Calculations with MACE-MPA-0 in MACE were carried out for 10 crystals that contain carbon, and the resulting Debye temperature, elastic constant C11 and density are collected below.

```
crystal,structure,elastic Debye temperature (K),C11 (GPa),density (g/cm³)
Fe6Ge2C,P-62m,432,243.50,8.3
Zr6AlSiC4,P-6m2,589,324.47,5.8
TiNb2SiC4,P3m1,432,233.99,5.0
Ti3V3Al2C4,P3m1,756,376.09,4.7
TiTa2SiC2,P-3m1,355,318.85,10.1
Zr3C,R-3c,327,175.34,6.3
In3Ni9C,P4/mmm,394,247.67,9.0
Zr4C3N,Pm-3m,748,536.51,6.7
WMoGeC,P3m1,366,319.23,11.8
ThC,rock salt,307,224.71,10.6
```

A higher Debye temperature mostly goes with a lower density. One departure from this is found for In3Ni9C compared with Zr3C. The Debye temperature is higher for In3Ni9C (394 K against 327 K), but the density is higher (9.0 g/cm³ against 6.3 g/cm³). The 3 crystals that contain zirconium have a mean density of 6.3 g/cm³, the others one of 8.5 g/cm³.